The table covers 6 crystals of four elements. Each row gives the maximum atomic spin moment, degree of spin polarisation near the Fermi level and density as calculated with PBEsol in VASP.

```
crystal      structure  max. spin moment of an atom (μB)  degree of spin polarisation (%)  density (g/cm³)
Pd3Ru3Si2Ge        P-6                             0.072                             0.60            9.906
TiTaAl3Co3       P-4m2                             0.128                             0.90            7.649
Zr2VCN2           I4mm                             0.402                            18.75            6.785
Co2Pt2SiGe        P3m1                             0.764                            36.40           12.597
Ca2FeCoO6        Fm-3m                             2.593                            61.19            4.745
Nd2HgSiO6       P4/mmm                             3.153                            97.39            8.082
```

Sorting by maximum atomic spin moment does not put the density in any recognizable order. Of all entries, Co2Pt2SiGe has the highest density (12.597 g/cm³), while the density of Ca2FeCoO6 is lowest (4.745 g/cm³). The 3 crystals that contain silicon have a mean density of 10.195 g/cm³, against 6.393 g/cm³ for the rest.